The table lists in-plane Young's modulus and mean nearest-neighbour distance for 8 sheets that contain gallium. All values were calculated with SevenNet-0 in SevenNet.

| crystal | in-plane Young's modulus (N/m) | mean nearest-neighbour distance (Å) |
|---|---|---|
| GaN | 81.68 | 1.8411 |
| GaInO2 | 56.42 | 2.0403 |
| GaSe | 51.81 | 2.4829 |
| GaS | 50.80 | 2.3637 |
| GaTe | 47.82 | 2.5816 |
| GaInSe2 | 40.35 | 2.5927 |
| GaIn3Te4 | 29.96 | 2.7799 |
| GaCl3 | 23.99 | 2.3944 |

Crystals with a larger mean nearest-neighbour distance mostly have a lower in-plane Young's modulus. The trend does not hold for GaTe and GaCl3. Although the mean nearest-neighbour distance of GaTe is larger (2.5816 Å versus 2.3944 Å), its in-plane Young's modulus is higher (47.82 N/m versus 23.99 N/m).

Close in mean nearest-neighbour distance, at 2.3637 Å and 2.3944 Å, the crystals GaS and GaCl3 are far apart in in-plane Young's modulus, at 50.80 N/m and 23.99 N/m. In-plane Young's modulus ranges from 23.99 N/m for GaCl3 up to 81.68 N/m for GaN.